For 9 crystals of space group P4mm that contain iridium, the density and lattice parameter a were calculated with r2SCAN. The calculations were done in VASP. The table shows the results. The mean atomic mass follows from the formula alone. No calculation was needed for it.

```
crystal	density (g/cm³)	a (Å)	mean atomic mass (u)
TiTaNbIr9	19.30	3.8902	171.0
Pd3IrSi4	9.20	3.3529	78.0
TiAlIrRu	10.91	3.0560	92.0
Al3NiRhIr	9.40	2.9673	72.5
Al3NiPtIr	11.05	2.9436	87.8
Al5Ni3CuIr	7.64	2.9108	56.7
TaAlCoIr	13.94	2.8571	114.8
Co2Pd2IrSi5	8.90	2.8422	66.3
NiAgIr2	16.24	2.7325	137.8
```

The lattice parameter a does not show a clear connection to the mean atomic mass here. The 4 crystals that contain nickel have a mean lattice parameter a of 2.8885 Å. The other crystals have a mean lattice parameter a of 3.1997 Å.